## Calculated surface energy and mean nearest-neighbour distance, films that contain tin

This table holds surface energy and mean nearest-neighbour distance of 13 films that contain tin. None of it is measured. I calculated everything with SevenNet-0 in SevenNet.

| crystal | crystal structure | film | surface energy (J/m²) | mean nearest-neighbour distance (Å) |
|---|---|---|---|---|
| Sn5Se3S2(11-20) | R-3m | 4.2 Å | 0.095 | 2.721 |
| SnPbSe2(100) | P4/nmm | 6.5 Å | 0.341 | 2.787 |
| Sn2TeSe(11-20) | R-3m | 6.5 Å | 0.320 | 2.915 |
| CuAuSn2(10-10) | P-3m1 | 3.7 Å | 0.380 | 2.666 |
| AuSn4(001) | Ccce | 13.3 Å | 0.234 | 2.833 |
| Ni3CuSn2(11-20) | P-6m2 | 6.5 Å | 0.632 | 2.517 |
| MgNi2Sn(110) | Heusler | 8.6 Å | 0.804 | 2.569 |
| CaSnO3(10-11) | R-3 | 18.2 Å | 1.218 | 2.105 |
| ZnSnO3(001) | C2/m | 11.8 Å | 0.555 | 1.975 |
| CuSn(10-10) | NiAs type | 10.9 Å | 0.529 | 2.594 |
| CdSnO3(001) | Pnma | 5.6 Å | 0.964 | 2.085 |
| SnPb4Se3S2(11-20) | R-3m | 6.5 Å | 0.359 | 2.777 |
| Zr2SiSnO8(100) | I-4m2 | 10.2 Å | 0.540 | 1.860 |

Crystals with a larger mean nearest-neighbour distance mostly have a lower surface energy. Compare MgNi2Sn(110) and Zr2SiSnO8(100). The mean nearest-neighbour distance of MgNi2Sn(110) is larger (2.569 Å against 1.860 Å), but its surface energy, 0.804 J/m², is higher than that of Zr2SiSnO8(100), 0.540 J/m². 4 crystals contain oxygen. Their surface energy averages 0.819 J/m², against 0.410 J/m² for the remaining ones. The surface energy is highest for CaSnO3(10-11), with 1.218 J/m², and lowest for Sn5Se3S2(11-20), with 0.095 J/m².